### Mean nearest-neighbour distance and density of crystals that contain molybdenum

For 10 crystals that contain molybdenum I calculated the mean nearest-neighbour distance and density with SCAN, using VASP 6.6.1. The results are in the table. Unlike the other columns, the mean atomic mass came from the formula alone.

```
crystal	structure	mean nearest-neighbour distance (Å)	density (g/cm³)	mean atomic mass (u)
Nb2Mo3	C2/m	2.7087	9.608	94.7
NbW2MoSi8	Cmmm	2.6096	7.954	65.1
Mo3Si	Pm-3n	2.5120	9.028	79.0
NbMoS3	P2_1/m	2.4278	5.458	57.0
CaMoPb2O6	Fm-3m	2.1397	7.648	64.6
Ta2NbMoO8	P-1	2.0109	7.963	56.6
Ba2WMoO8	I-4	1.9382	5.671	56.9
CsVMo2O8	P-3m1	1.9018	3.751	42.0
CsFeMo2O8	P-3m1	1.8993	3.774	42.4
WMoO6	C2/m	1.8944	6.064	47.0
```

There was a general tendency for a higher mean atomic mass to go with a larger mean nearest-neighbour distance. This did not hold for WMoO6 compared with CsVMo2O8. With a higher mean atomic mass of 47.0 u against 42.0 u, WMoO6 still had a smaller mean nearest-neighbour distance, 1.8944 Å against 1.9018 Å. NbMoS3 and Ba2WMoO8 had nearly the same mean atomic mass (57.0 u and 56.9 u) but clearly different mean nearest-neighbour distance: 2.4278 Å against 1.9382 Å.